Crystals that contain oxygen, computed volume per atom, density of states near the Fermi level and band gap

For 8 crystals that contain oxygen, volume per atom, density of states near the Fermi level and band gap were computed. The method was PBE, and the program was CP2K 2026.2. The table shows the results. No calculation is needed for the mean atomic mass. The formula gives it.

```
crystal        structure  volume per atom (Å³)  DOS within 0.2 eV of the Fermi level (states/eV per atom)  band gap (eV)  mean atomic mass (u)
AgAuO       half-Heusler                16.428                                                        1.0           0.00                 106.9
Ti3Pb3S2O2            C2                20.463                                                        0.5           0.00                  86.1
GePbCO               R3m                16.758                                                        0.1           0.00                  77.0
Ba2TaPO6          P4/mmm                14.180                                                        0.1           0.00                  58.3
RuWO4               Cmmm                11.086                                                        0.5           0.00                  58.2
TiTaSn2O6         P4/mmm                12.930                                                        0.4           0.00                  56.2
ZrNbO4            P4/mmm                10.803                                                        0.8           0.00                  41.4
Ca2CuO3             Immm                13.000                                                        0.1           0.00                  31.9
```

Ti3Pb3S2O2 has the largest volume per atom in the table, 20.463 Å³. The smallest volume per atom belongs to ZrNbO4, with 10.803 Å³. A higher mean atomic mass mostly goes with a larger volume per atom. RuWO4 and Ca2CuO3 break the trend. The mean atomic mass is higher for RuWO4 (58.2 u) than for Ca2CuO3 (31.9 u). The volume per atom is smaller for RuWO4 (11.086 Å³) than for Ca2CuO3 (13.000 Å³).